## Table of distance to the site's neighbours and change in volume per atom for point defects in crystals that contain tantalum

This table contains distance to the site's neighbours and change in volume per atom of 17 point defects in crystals that contain tantalum, computed at the MACE-MPA-0 level with MACE.

| crystal | crystal structure | defect | mean distance to neighbours (Å) | change in volume (%) |
|---|---|---|---|---|
| TaSiC2 | R3m | P-doped, cell of 28 atoms | 1.851 | -0.72 |
| LuYTa2O8 | C2 | W-doped, cell of 24 atoms | 1.939 | 0.09 |
| TaNbO5 | Immm | Hf-doped, cell of 28 atoms | 2.049 | 1.11 |
| Ta3B4 | Immm | N-doped, cell of 35 atoms | 2.086 | 0.43 |
| TaVN2 | Cm | 16.7% C | 2.088 | 1.11 |
| YTaO4 | C2/m | 16.7% Hf | 2.112 | 1.23 |
| Zr4Ta3VC4N4 | P3m1 | W-doped, cell of 32 atoms | 2.184 | -0.85 |
| TaC | NiAs type | Mo-doped, cell of 36 atoms | 2.274 | -0.49 |
| TaVC2 | R-3m | Pb-doped, cell of 28 atoms | 2.350 | 2.95 |
| LiTaO3 | R3c | Cu-doped, cell of 70 atoms | 2.420 | 0.58 |
| LuTaO4 | C2/c | Ca-doped, cell of 24 atoms | 2.429 | 2.34 |
| HfTaC2 | R-3m | 7.14% Cl | 2.509 | 2.93 |
| TaNbAsP | Pmm2 | 25% Ti | 2.548 | 0.13 |
| TaNb5As3P3 | Cm | 16.7% Si | 2.595 | -0.16 |
| Na2TaNbO6 | R3 | Pb-doped, cell of 30 atoms | 2.628 | 2.21 |
| TaNbCo3Ru3 | P-4m2 | 8.33% Ir | 2.712 | 0.10 |
| Ta | bcc | Au-doped, cell of 32 atoms | 2.892 | -0.38 |

The change in volume per atom and the distance to the site's neighbours do not appear to be related in any clear way here. The largest distance to the site's neighbours in the table is found for Au-doped Ta (2.892 Å), the smallest for P-doped TaSiC2 (1.851 Å).